### Computed lattice parameter a and lattice parameter b for crystals of space group Immm that contain carbon

For 9 crystals of space group Immm that contain carbon, the lattice parameter a and lattice parameter b given here were obtained from PBE calculations carried out with SIESTA 5.4.2.

| crystal | a (Å) | b (Å) |
|---|---|---|
| LiC | 3.615 | 4.8552 |
| ZrHf2C3 | 3.306 | 4.6758 |
| Zr3CN2 | 3.284 | 4.6371 |
| Hf2TaC3 | 3.245 | 4.5876 |
| Zr2Nb3CN4 | 3.198 | 4.4879 |
| Hf2Nb3CN4 | 3.178 | 4.4583 |
| Ti2Nb3CN4 | 3.084 | 4.3656 |
| Zn3FeC4 | 3.527 | 4.3360 |
| Ti2VC3 | 3.023 | 4.2748 |

At one end of the range stands LiC, whose lattice parameter a of 3.615 Å is the largest in the table, and at the other end Ti2VC3, with 3.023 Å. In general, a larger lattice parameter a goes along with a larger lattice parameter b in this set. The tendency does not hold for every pair. Zn3FeC4 has the larger lattice parameter a (3.527 Å against 3.245 Å for Hf2TaC3), yet its lattice parameter b of 4.3360 Å is smaller than that of Hf2TaC3, at 4.5876 Å. The series Ti2Nb3CN4 3.084 Å, Zr2Nb3CN4 3.198 Å, Hf2Nb3CN4 3.178 Å shows no steady trend in the lattice parameter a down the group.

The calculations do not establish that each of these crystals can be made, and some of them have so far existed only on paper.